For 7 crystals of space group I4mm that contain oxygen we tabulate the effective electron mass and band gap. These are computed results, obtained with LDA using VASP 6.6.1. We include the mean atomic mass for comparison, but it is derived from the formula rather than from the calculations.

```
crystal      electron mass (mₑ)  band gap (eV)  mean atomic mass (u)
YBiTeO2                   0.186           0.92                  91.5
ZrTiCd2S2O4               0.334           0.59                  49.2
LaYMgO4                   0.522           2.63                  45.2
SrLi2TaNbO7               0.410           1.42                  40.6
LaMgScO4                  0.608           2.65                  38.9
ZrTiGe2O6                 0.436           1.44                  38.0
LaMgAlO4                  0.363           2.57                  36.3
```

Of the crystals listed, LaMgScO4 has the largest band gap (2.65 eV) and ZrTiCd2S2O4 the smallest (0.59 eV). There is a tendency, rather than a strict rule, for a larger effective electron mass to accompany a larger band gap. Compare ZrTiCd2S2O4 with YBiTeO2. The effective electron mass is 0.334 mₑ for ZrTiCd2S2O4 and 0.186 mₑ for YBiTeO2, so ZrTiCd2S2O4 has the larger effective electron mass, but its band gap is smaller: 0.59 eV against 0.92 eV. Averaged over the 3 crystals that contain lanthanum, the band gap is 2.62 eV. For the remaining crystals it is 1.09 eV. Band gaps calculated with LDA are usually smaller than measured ones.